# Crystals of space group C2/m: calculated volume per atom and density

Calculations with PBE+D3 in CP2K provided the volume per atom and density of 13 crystals of space group C2/m, which are listed in the table below.

| crystal | volume per atom (Å³) | density (g/cm³) |
|---|---|---|
| MgCdCl4 | 24.0 | 3.2 |
| Al2Se3 | 22.4 | 4.3 |
| GeSiC2 | 11.3 | 4.6 |
| Sr3PbF8 | 17.1 | 5.0 |
| Cd2As2O7 | 14.3 | 5.1 |
| Ge2Sn | 27.9 | 5.2 |
| CdCu2SnO4 | 14.5 | 6.0 |
| BiS2 | 24.6 | 6.2 |
| La5PN4 | 20.3 | 6.4 |
| La5SbN4 | 22.4 | 6.5 |
| La5AsN4 | 20.8 | 6.6 |
| AuSbS2 | 21.4 | 7.4 |
| ZnCd3O4 | 12.6 | 7.7 |

The values in the table reveal no clear connection between density and volume per atom. The mean atomic mass in u, divided by the volume per atom in Å³ and multiplied by 1.6605, gives the density in g/cm³. The series La5PN4 6.4 g/cm³, La5AsN4 6.6 g/cm³, La5SbN4 6.5 g/cm³ differs in only one element, taken from successive rows of the same group. The density shows no steady trend along it.